## Calculated density of states near the Fermi level, mean nearest-neighbour distance and work function of films that contain nitrogen

The table below listed the density of states near the Fermi level, mean nearest-neighbour distance and work function of 11 films that contain nitrogen, all calculated with PBE in Quantum ESPRESSO 7.5.

```
crystal          crystal structure                    film  DOS within 0.2 eV of the Fermi level (states/eV per atom)  mean nearest-neighbour distance (Å)  work function (eV)
Ti2N(001)                 I4_1/amd                   8.9 Å                                                      0.579                                2.062                 3.6
CaN2(100)                        –  9 Å, Ca at the surface                                                      0.596                                1.625                 2.6
MoN(11-20)                       –  9 Å, Mo at the surface                                                      0.628                                2.123                 4.3
TaN(11-20)                 WC type                   7.4 Å                                                      0.545                                2.150                 4.4
HfMoN2(11-20)                P-6m2                   7.4 Å                                                      0.560                                2.118                 4.1
Nb3VC2N2(11-20)              P-6m2                   5.4 Å                                                      0.449                                2.047                 3.4
TiWN(11-20)                   P3m1                   6.0 Å                                                      0.684                                2.016                 3.6
Ti5CN4(010)                   Immm                   8.5 Å                                                      0.389                                2.045                 3.1
TiN(001)                 rock salt                  14.9 Å                                                      0.472                                2.085                 2.9
TaMoN2(10-10)                P-3m1                   7.5 Å                                                      0.455                                2.136                 4.4
Hf2TiN3(001)                  Immm                   9.4 Å                                                      0.545                                2.151                 3.6
```

Comparing the columns for mean nearest-neighbour distance and density of states near the Fermi level revealed no clear tendency in either direction. The highest density of states near the Fermi level in the table belonged to TiWN(11-20), at 0.684 states/eV per atom, while Ti5CN4(010) had the lowest density of states near the Fermi level, at 0.389 states/eV per atom.